VASP calculations at the PBE level gave the densities of the 10 crystals that contain osmium listed here. Mean atomic mass comes from the formula, not from the calculations.

| crystal | structure | density (g/cm³) | mean atomic mass (u) |
|---|---|---|---|
| Tl2Os | R-3m | 13.8 | 199.66 |
| AgOs4 | Im-3m | 15.6 | 173.76 |
| Os3Br | Cu3Au type | 17.5 | 162.65 |
| CsOs | CsCl type | 10.2 | 161.57 |
| TiOs4Sb | F-43m | 15.3 | 155.09 |
| Ba3PdOs | Pm-3m | 5.8 | 141.73 |
| Pd4Os | P6/mmm | 11.0 | 123.18 |
| TiOs | CsCl type | 13.4 | 119.05 |
| NaOs | zinc blende | 5.1 | 106.61 |
| K3Cd2Os | P4mm | 3.1 | 88.72 |

Os3Br has the highest density in the table (17.5 g/cm³), and K3Cd2Os has the lowest (3.1 g/cm³). Density and mean atomic mass mostly rise together here. Compare Os3Br and Tl2Os: the density is 17.5 g/cm³ against 13.8 g/cm³, the mean atomic mass 162.65 u against 199.66 u, so Os3Br combines a higher density with a mean atomic mass that is lower. Why Tl2Os is less dense than Os3Br: its volume per atom is 24.04 Å³, against 15.45 Å³. This more than offsets its heavier atoms, as density equals mean atomic mass divided by volume per atom. TiOs and CsOs also deviate. The density of TiOs is higher (13.4 g/cm³ against 10.2 g/cm³), but its mean atomic mass, 119.05 u, is lower than the 161.57 u of CsOs. The volume per atom of CsOs, 26.41 Å³, exceeds that of TiOs, 14.80 Å³, by enough to outweigh the heavier atoms of CsOs. This is why CsOs is the less dense of the two.